This table gives calculated values of the density of states near the Fermi level, lattice parameter a and density for 12 crystals of space group Imm2, obtained with PBE+D3(BJ) in VASP 6.6.1.

| crystal | DOS within 0.2 eV of the Fermi level (states/eV per atom) | a (Å) | density (g/cm³) |
|---|---|---|---|
| P2CO5 | 0.2 | 2.73 | 2.726 |
| B4AsN3 | 0.1 | 2.72 | 3.059 |
| B4SbN3 | 0.3 | 2.65 | 3.204 |
| AlB3As2N2 | 0.0 | 3.07 | 3.300 |
| B3SbN4 | 0.2 | 2.64 | 3.346 |
| VSBrCl | 0.6 | 3.54 | 3.671 |
| VBrClO | 0.3 | 3.55 | 3.877 |
| VSeBrCl | 0.6 | 3.52 | 4.362 |
| VTeBrCl | 0.5 | 3.26 | 4.919 |
| AlB3Sb4 | 0.3 | 3.88 | 4.969 |
| TiAlPd4I2 | 0.7 | 3.85 | 7.831 |
| InAgBi | 0.4 | 3.23 | 9.806 |

- In most of the table, where the density is higher, the density of states near the Fermi level is higher as well.
- AlB3Sb4 and VSBrCl run against this tendency. Although the density of AlB3Sb4 is higher, 4.969 g/cm³ as against 3.671 g/cm³, its density of states near the Fermi level (0.3 states/eV per atom) is lower than that of VSBrCl (0.6 states/eV per atom).
- The 4 crystals that contain nitrogen have a mean density of states near the Fermi level of 0.1 states/eV per atom. For the others the mean is 0.5 states/eV per atom.